# Crystals with the cubic perovskite structure: minimum optical phonon frequency and lattice parameter a

This table brings together 10 crystals with the cubic perovskite structure and their minimum optical phonon frequency and lattice parameter a. The numbers come from SevenNet-0 calculations run in SevenNet 0.13.0.

| crystal | min. optical phonon at Γ (cm⁻¹) | a (Å) |
|---|---|---|
| BaInF3 | -236 | 4.815 |
| KBaH3 | -561 | 4.691 |
| RbCdF3 | 56 | 4.508 |
| KCdF3 | -34 | 4.475 |
| BaNbO3 | 115 | 4.155 |
| GeSnO3 | -244 | 4.056 |
| TaHgO3 | -112 | 4.026 |
| TaCdO3 | -103 | 4.019 |
| TaZnO3 | -144 | 3.998 |
| NaTaO3 | -33 | 3.983 |

The minimum optical phonon frequency ranges from -561 cm⁻¹ for KBaH3 up to 115 cm⁻¹ for BaNbO3. We looked for a connection between the lattice parameter a and the minimum optical phonon frequency in these data, but there is no clear one. Negative values in the phonon table are how imaginary frequencies are written here. When one appears, the structure is not stable in the form shown.